# Calculated density, density of states near the Fermi level, formation energy and mean nearest-neighbour distance of crystals that contain cobalt

Listed below are 11 crystals that contain cobalt together with their density, density of states near the Fermi level, formation energy and mean nearest-neighbour distance, as calculated in GPAW 26.7.0 at the r2SCAN level.

| crystal | structure | density (g/cm³) | DOS within 0.2 eV of the Fermi level (states/eV per atom) | formation energy (eV/atom) | mean nearest-neighbour distance (Å) |
|---|---|---|---|---|---|
| TaCo2Ir | P4/mmm | 15.808 | 0.606 | -0.2994 | 2.6288 |
| TaNbCo6 | P-6m2 | 11.097 | 0.812 | -0.0411 | 2.4626 |
| LaCoPb2 | Cmcm | 10.069 | 0.630 | -0.2600 | 2.7507 |
| CoNiPt2Si4 | Pm | 9.575 | 0.277 | -0.5761 | 2.3218 |
| CoTe | NiAs type | 9.033 | 0.694 | 0.0491 | 2.5948 |
| CoAs | NiAs type | 8.220 | 0.591 | -0.1791 | 2.3931 |
| CoPd3Si3Ge | Pm | 7.763 | 0.271 | -0.4322 | 2.3806 |
| CoNiSiGe | Pmm2 | 7.602 | 0.520 | -0.1589 | 2.3524 |
| TiTaAl3Co3 | R-3m | 7.579 | 0.456 | -0.2006 | 2.6380 |
| CoPdSi2 | P2_1 | 7.461 | 0.413 | -0.2930 | 2.3860 |
| CoNiSi2 | Pmc2_1 | 6.138 | 0.309 | -0.4481 | 2.2641 |

The density of states near the Fermi level and the formation energy tend to rise together: a higher density of states near the Fermi level mostly goes with a higher formation energy. Compare TaCo2Ir with TiTaAl3Co3. The density of states near the Fermi level is 0.606 states/eV per atom for TaCo2Ir and 0.456 states/eV per atom for TiTaAl3Co3, so TaCo2Ir has the higher density of states near the Fermi level, but its formation energy is lower: -0.2994 eV/atom against -0.2006 eV/atom. Another counter-example is given by LaCoPb2 and CoNiSiGe. Although LaCoPb2 has a higher density of states near the Fermi level (0.630 states/eV per atom, against 0.520 states/eV per atom for CoNiSiGe), its formation energy of -0.2600 eV/atom is lower than the -0.1589 eV/atom found for CoNiSiGe. If we separate out the 5 crystals that contain silicon, their mean formation energy comes to -0.3817 eV/atom, compared with -0.1552 eV/atom for the rest. Whether all of these crystals can be made is not something these calculations reveal, and some exist only on paper.